Tabulated outward shift of the neighbours and maximum atomic spin moment for point defects in crystals that contain lithium

The table that follows gives calculated values of outward shift of the neighbours and maximum atomic spin moment for 11 point defects in crystals that contain lithium. All calculations were run in Quantum ESPRESSO with PBE.

```json
[
  {"crystal": "Li2VZnO4", "crystal structure": "P-6m2", "defect": "V vacancy, cell of 31 atoms", "mean outward shift of neighbours (Å)": 0.3, "max. spin moment of an atom (μB)": 0.043},
  {"crystal": "SrLi2Nb2O7", "crystal structure": "Cmcm", "defect": "Nb vacancy, cell of 23 atoms", "mean outward shift of neighbours (Å)": 0.2, "max. spin moment of an atom (μB)": 0.763},
  {"crystal": "Li2MgMn3O8", "crystal structure": "R-3m", "defect": "Mn vacancy, cell of 27 atoms", "mean outward shift of neighbours (Å)": 0.2, "max. spin moment of an atom (μB)": 2.333},
  {"crystal": "LiTa2AgO6", "crystal structure": "R3", "defect": "Ta vacancy (site 2 of 2), cell of 39 atoms", "mean outward shift of neighbours (Å)": 0.2, "max. spin moment of an atom (μB)": 0.338},
  {"crystal": "LiTaO3", "crystal structure": "R3c", "defect": "Li-on-Ta antisite, cell of 40 atoms", "mean outward shift of neighbours (Å)": 0.1, "max. spin moment of an atom (μB)": 0.769},
  {"crystal": "Na2LiF3", "crystal structure": "P-3m1", "defect": "Na vacancy, cell of 23 atoms", "mean outward shift of neighbours (Å)": 0.1, "max. spin moment of an atom (μB)": 0.125},
  {"crystal": "Li2TaNbO6", "crystal structure": "R3", "defect": "Li-on-Nb antisite, cell of 40 atoms", "mean outward shift of neighbours (Å)": 0.1, "max. spin moment of an atom (μB)": 0.745},
  {"crystal": "LiF", "crystal structure": "I4/mmm", "defect": "Li vacancy, +0.5% biaxial strain in the (001) plane, cell of 31 atoms", "mean outward shift of neighbours (Å)": 0.1, "max. spin moment of an atom (μB)": 0.083},
  {"crystal": "LiNbGeO5", "crystal structure": "Pnma", "defect": "Li-on-Nb antisite, cell of 32 atoms", "mean outward shift of neighbours (Å)": 0.0, "max. spin moment of an atom (μB)": 1.099},
  {"crystal": "Li6ZnCl8", "crystal structure": "Fm-3m", "defect": "Cl vacancy (6-fold site), cell of 29 atoms", "mean outward shift of neighbours (Å)": 0.0, "max. spin moment of an atom (μB)": 0.023},
  {"crystal": "LiCrSeS", "crystal structure": "R3m", "defect": "S-on-Se antisite, cell of 28 atoms", "mean outward shift of neighbours (Å)": -0.1, "max. spin moment of an atom (μB)": 2.778}
]
```

No crystal in the table exceeds the S-on-Se antisite in LiCrSeS in maximum atomic spin moment (2.778 μB), and none falls below the Cl vacancy in Li6ZnCl8 (0.023 μB). Across these crystals, maximum atomic spin moment and outward shift of the neighbours appear to vary independently of one another.